**Calculated refractive index and effective hole mass of crystals that contain gallium**

This table holds calculated refractive index and effective hole mass for 8 crystals that contain gallium, obtained with PBE in VASP 6.6.1.

```
crystal            long-wavelength refractive index  hole mass (mₑ)
AlGaInP3 (Imm2)                                3.16            0.23
YSc2GaN4 (R3m)                                 3.20            0.64
YGaO3 (R-3c)                                   2.15            1.19
Al2GaB2N5 (R3m)                                2.25            0.67
AlGaIn2O6 (P-6m2)                              2.07            1.92
GaAlN2 (Pmc2_1)                                2.27            0.59
ScGaInN3 (P3m1)                                3.12            0.65
TiTaGaO6 (P4_2nm)                              2.47            1.90
```

As a tendency, crystals with a larger effective hole mass showed a lower refractive index. A counterexample was ScGaInN3 compared with GaAlN2. Its effective hole mass of 0.65 mₑ exceeded the 0.59 mₑ of GaAlN2, but its refractive index of 3.12 was higher than the 2.27 of GaAlN2. The tendency also failed for TiTaGaO6 and Al2GaB2N5. Here TiTaGaO6 was the crystal with the larger effective hole mass, 1.90 mₑ compared with 0.67 mₑ, and still its refractive index was higher than that of Al2GaB2N5: 2.47 against 2.25.